Below are the electron affinity, minimum direct gap, ionisation energy and mean nearest-neighbour distance of 19 films with (100) faces. They were calculated with VASP, using PBE.

| crystal | crystal structure | film | electron affinity (eV) | minimum direct gap (eV) | ionisation energy (eV) | mean nearest-neighbour distance (Å) |
|---|---|---|---|---|---|---|
| ZnHg4Te5(100) | I-4m2 | 9.3 Å | 4.322 | 0.67 | 4.99 | 2.76 |
| Hg5Te3Se2(100) | Imm2 | 4.6 Å | 4.010 | 1.20 | 5.21 | 2.69 |
| NaBiS2(100) | Fdd2 | 10.2 Å | 3.875 | 1.09 | 4.91 | 2.69 |
| Ga5Sb4As(100) | I-4m2 | 8.7 Å | 4.140 | 0.40 | 4.54 | 2.62 |
| Zn3Cd2TeSe4(100) | Imm2 | 4.2 Å | 3.613 | 1.96 | 5.57 | 2.48 |
| Al3Ga2As5(100) | Imm2 | 6.1 Å | 4.880 | 0.63 | 5.22 | 2.47 |
| Zn4CdSe5(100) | I-4m2 | 8.2 Å | 4.046 | 1.61 | 5.66 | 2.46 |
| GaAlP2(100) | P-4m2 | 13.6 Å | 4.456 | 1.46 | 5.49 | 2.36 |
| Al4GaP5(100) | I-4m2 | 5.8 Å | 5.104 | 0.60 | 5.57 | 2.35 |
| Al2SeS(100) | Pmn2_1 | 3.7 Å | 3.406 | 2.31 | 5.62 | 2.29 |
| Al5P4N(100) | Imm2 | 3.7 Å | 3.793 | 2.48 | 5.94 | 2.11 |
| HfSnO4(100) | C2/m | 5.3 Å | 4.481 | 1.69 | 6.00 | 2.05 |
| Na2LiCo3O6(100) | C2/m | 6.3 Å | 2.734 | 0.35 | 3.08 | 1.98 |
| MgF2(100) | – | 9 Å, F at the surface | 3.138 | 6.50 | 9.51 | 1.97 |
| GaInO3(100) | C2/m | 12.9 Å | 5.058 | 1.65 | 6.67 | 1.93 |
| MgZnO2(100) | Pmn2_1 | 6.6 Å | 3.592 | 2.23 | 5.78 | 1.93 |
| TiO2(100) | P4_2/mnm | 4.6 Å | 4.801 | 3.16 | 7.96 | 1.83 |
| LiC(100) | Immm | 9.1 Å | 2.724 | 3.40 | 5.99 | 1.72 |
| B3AsN2(100) | Imm2 | 8.6 Å | 4.188 | 1.70 | 5.72 | 1.63 |

Mean nearest-neighbour distance and ionisation energy tended to move in opposite directions: where the mean nearest-neighbour distance was larger, the ionisation energy was mostly lower. Zn3Cd2TeSe4(100) and Na2LiCo3O6(100) did not follow this tendency. Zn3Cd2TeSe4(100) had the larger mean nearest-neighbour distance of the two (2.48 Å against 1.98 Å), but its ionisation energy of 5.57 eV was higher than the 3.08 eV of Na2LiCo3O6(100). Na2LiCo3O6(100) and MgF2(100) had nearly the same mean nearest-neighbour distance (1.98 Å and 1.97 Å), but their ionisation energy differed clearly (3.08 eV against 9.51 eV).